Using GLLB-SC in GPAW, we calculated the effective electron mass, minimum direct gap and effective hole mass of 9 crystals that contain selenium, and the results are collected in the table below. The crystal structures had already been relaxed with PBE+D3(BJ) before these calculations were made. Unlike the other columns, the mean atomic mass was not calculated but simply read off the chemical formula.

```
crystal     structure  electron mass (mₑ)  minimum direct gap (eV)  mean atomic mass (u)  hole mass (mₑ)
Zr3TiSe4S4       P3m1               0.764                     0.80                    64             0.3
MoSeS           P-6m2               0.592                     1.11                    69             0.8
MoTeSe          P-3m1               0.555                     1.44                   101             1.1
Mo2TeSe3         P3m1               0.522                     1.35                    93             1.2
Zr3HfSe7S        P3m1               0.508                     1.59                    86             0.4
Zr3HfSe8        P-3m1               0.490                     0.81                    90             0.4
ZrHfSnSe6        P3m1               0.445                     1.45                    96             0.5
BiSeCl           Pnma               0.388                     3.02                   108             1.3
MgPbSeS          P3m1               0.256                     0.91                    86             0.5
```

Of all the crystals here, BiSeCl has the largest minimum direct gap, at 3.02 eV, and Zr3TiSe4S4 the smallest minimum direct gap, at 0.80 eV. A larger minimum direct gap tends to go with a higher mean atomic mass in this table. The trend is not without exceptions. The minimum direct gap of Zr3HfSe7S is larger than that of Mo2TeSe3, 1.59 eV compared with 1.35 eV, but the mean atomic mass of Zr3HfSe7S is lower: 86 u against 93 u. Another pair that goes against the trend is MoSeS and Zr3HfSe8. Although MoSeS has a larger minimum direct gap (1.11 eV, against 0.81 eV for Zr3HfSe8), its mean atomic mass is lower: 69 u as opposed to 90 u. Zr3TiSe4S4 and Zr3HfSe8 have almost the same minimum direct gap, 0.80 eV and 0.81 eV, yet their mean atomic mass differs clearly: 64 u against 90 u.